## Band gaps of crystals that contain tantalum

Listed here are 10 crystals that contain tantalum together with their band gaps. The calculations used RPBE as implemented in PySCF 2.15.1. The structures used here had earlier been relaxed with r2SCAN. The column of mean atomic mass is taken from the formulas alone.

```
crystal          structure  mean atomic mass (u)  band gap (eV)
TaWC2                 Pmm2                    97          0.000
La3TaO7               Cmcm                    65          3.587
KTaO3     cubic perovskite                    54          2.155
Ta2S5                 P2/m                    75          0.000
Y3TaO7                Cmcm                    51          3.581
Ta2S5                 Pbam                    75          0.600
Ta2S5                 C2/m                    75          0.000
LaY2TaO7              Cmcm                    55          3.728
Ta2AsP                Imm2                   117          0.000
Ta2S5               I4/mmm                    75          0.000
```

The 4 crystals that contain oxygen have a mean band gap of 3.263 eV, the others one of 0.100 eV. Crystals with a larger band gap mostly have a lower mean atomic mass. The trend does not hold for La3TaO7 and KTaO3. Although the band gap of La3TaO7 is larger (3.587 eV versus 2.155 eV), its mean atomic mass is higher (65 u versus 54 u).